**Results for crystals that contain oxygen: density, minimum optical phonon frequency, transverse speed of sound and shear modulus**

This table holds calculated density, minimum optical phonon frequency, transverse speed of sound and shear modulus for 14 crystals that contain oxygen. The calculations used SevenNet-l3i5 and were run in SevenNet.

```
crystal,density (g/cm³),min. optical phonon at Γ (cm⁻¹),transverse speed of sound (km/s),shear modulus (GPa)
LaTi2TaO8 (I-4m2),5.61,77,2.23,28
Li4NbZn3O8 (R-3m),4.67,-39,2.49,29
NbAlO4 (P2/c),4.89,134,3.72,68
Ba2AlSbO6 (P4/mmm),6.49,107,3.90,99
MgZnSn2O6 (R3),5.94,116,3.08,56
CaCdSi2O6 (C2/c),3.97,74,2.82,32
MgHf2O5 (Cmcm),7.11,63,2.99,63
LuTa2AlO8 (P2),8.29,94,2.83,66
Ba2TiMnO6 (Fm-3m),6.11,-123,3.85,91
Zn4SiSnO8 (F-43m),5.73,70,2.60,39
Al2PbB2O7 (R32),3.76,49,2.79,29
TaNb2CO2 (Cm),10.32,122,3.11,100
AlGaIn2O6 (R3),6.25,135,3.51,77
BaZrAl2O6 (P4/mmm),5.84,-219,4.26,106
```

Where the density is higher, the shear modulus is mostly higher too. Against this trend, LuTa2AlO8 has a shear modulus of 66 GPa, which is lower than the 106 GPa of BaZrAl2O6, although its density of 8.29 g/cm³ is higher than the 5.84 g/cm³ of BaZrAl2O6. LaTi2TaO8 and CaCdSi2O6 likewise do not follow the tendency. With 5.61 g/cm³ against 3.97 g/cm³, LaTi2TaO8 has the higher density, while its shear modulus, 28 GPa, is lower than the 32 GPa of CaCdSi2O6. At the top of the density range is TaNb2CO2 with 10.32 g/cm³, and at the bottom is Al2PbB2O7 with 3.76 g/cm³. Crystals that contain tantalum (3 of them) average 8.07 g/cm³ in density, while the others average 5.52 g/cm³. Negative values in the table below stand for imaginary frequencies. Where one appears, the structure is not stable in the form given. Whether each of these crystals can actually be made is not something these calculations show, and some exist only on paper.